**Defect formation energy and density of states near the Fermi level of sulfur vacancies: calculated values**

The following table presents the defect formation energy and density of states near the Fermi level of 12 sulfur vacancies, as calculated with r2SCAN+D3(BJ) using VASP 6.6.1.

| crystal | crystal structure | defect | defect formation energy (eV) | DOS within 0.4 eV of the Fermi level (states/eV per atom) |
|---|---|---|---|---|
| Ti2SnS6 | P-31m | S vacancy, cell of 26 atoms | 1.3 | 0.12 |
| NbMo3Se4S4 | Pm | S vacancy (site 1 of 4), cell of 23 atoms | 3.1 | 0.16 |
| NbW2MoS8 | Pmm2 | S vacancy (site 3 of 4), cell of 23 atoms | 3.0 | 0.17 |
| GaIn2S4 | P3m1 | S vacancy (next to 3 In), cell of 27 atoms | 0.3 | 0.26 |
| NbWMo2S8 | Cm | S vacancy (site 1 of 8), cell of 23 atoms | 3.7 | 0.27 |
| Pt2Se3S | P3m1 | S vacancy, cell of 23 atoms | 2.2 | 0.27 |
| Hf2TaSnS8 | P3m1 | S vacancy (site 7 of 8), cell of 47 atoms | 4.6 | 0.28 |
| TaWMo2S8 | Imm2 | S vacancy (site 2 of 4), cell of 23 atoms | 3.5 | 0.28 |
| Nb2Sn2SeS7 | P3m1 | S vacancy (site 6 of 7), cell of 35 atoms | 2.5 | 0.30 |
| NbMo3S8 | Pmm2 | S vacancy (site 2 of 4), cell of 23 atoms | 3.5 | 0.31 |
| HfTiSe2S2 | Pm | S vacancy (next to 1 Hf and 2 Ti), cell of 23 atoms | 2.9 | 0.41 |
| TiMoTe2S2 | P-6m2 | S vacancy, cell of 23 atoms | 1.1 | 0.43 |

No evident connection between the density of states near the Fermi level and the defect formation energy can be discerned in these data. Among the crystals in the table, the S vacancy in TiMoTe2S2 has the highest density of states near the Fermi level, at 0.43 states/eV per atom, and the S vacancy in Ti2SnS6 has the lowest density of states near the Fermi level, at 0.12 states/eV per atom. Only neutral defects are considered, and the energies assume that atoms are exchanged with the pure elements.